# Crystals that contain antimony, calculated density and formation energy

The table below lists the density and formation energy of 10 crystals that contain antimony, calculated with PBEsol in VASP. Keep in mind that the mean atomic mass comes from the formula alone, not from the calculations.

| crystal | structure | mean atomic mass (u) | density (g/cm³) | formation energy (eV/atom) |
|---|---|---|---|---|
| Ca2ScSbO6 | I4/m | 34.29 | 4.64 | −2.7838 |
| SrYbMg4Sb4 | P2/m | 84.49 | 4.91 | −0.7340 |
| Ga7Sb2As5 | R3m | 79.01 | 5.39 | −0.2310 |
| Al2GaInSbAs5 | Cm | 73.49 | 4.87 | −0.1551 |
| PdSb | P6_3/mmc | 114.09 | 7.87 | −0.1381 |
| Ga4BiSb3 | Cm | 106.64 | 6.05 | −0.0592 |
| Cu8Sb3As | P4mm | 79.05 | 8.57 | 0.0064 |
| CuAg2Sb | Pmn2_1 | 100.26 | 9.63 | 0.0823 |
| GaB4Sb2N3 | R3m | 39.85 | 5.64 | 0.3409 |
| GaB3Sb2N2 | P3m1 | 46.71 | 5.80 | 0.4245 |

As a rule, the density tends to be higher where the formation energy is higher. Compare GaB4Sb2N3 and PdSb: GaB4Sb2N3 has a higher formation energy, 0.3409 eV/atom against −0.1381 eV/atom, and still its density of 5.64 g/cm³ is lower than the 7.87 g/cm³ of PdSb. The formation energy ranges from −2.7838 eV/atom for Ca2ScSbO6 to 0.4245 eV/atom for GaB3Sb2N2.

Calculations of this kind do not show whether all of these crystals can be made, and some of them exist only on paper.